The table lists the volume per atom and density of 8 crystals of space group Im-3m, calculated with PBE in the unnamed plane-wave code. The formula alone fixes the mean atomic mass, so it is not a result of the calculations.

```
crystal   volume per atom (Å³)  mean atomic mass (u)  density (g/cm³)
SiS2                      38.5                    31              1.3
Cd3Pb4Te                  29.4                   162              9.1
La4H                      28.6                   111              6.5
Ag                        25.3                   108              7.1
In4Ru                     24.8                   112              7.5
Hf3H                      19.7                   134             11.3
SiS3                      17.2                    31              3.0
Hf5C3                     14.6                   116             13.2
```

Crystals with a higher mean atomic mass mostly have a higher density as well. Exceptions exist. For Cd3Pb4Te, the mean atomic mass is 162 u and the density 9.1 g/cm³, for Hf5C3 they are 116 u and 13.2 g/cm³, so the mean atomic mass of Cd3Pb4Te is higher while its density is lower. Cd3Pb4Te has heavier atoms than Hf5C3 and is still less dense. Each atom of Cd3Pb4Te occupies 29.4 Å³, each atom of Hf5C3 only 14.6 Å³, and this difference in volume decides the density. At 13.2 g/cm³, the density of Hf5C3 is the highest in the table. At 1.3 g/cm³, that of SiS2 is the lowest.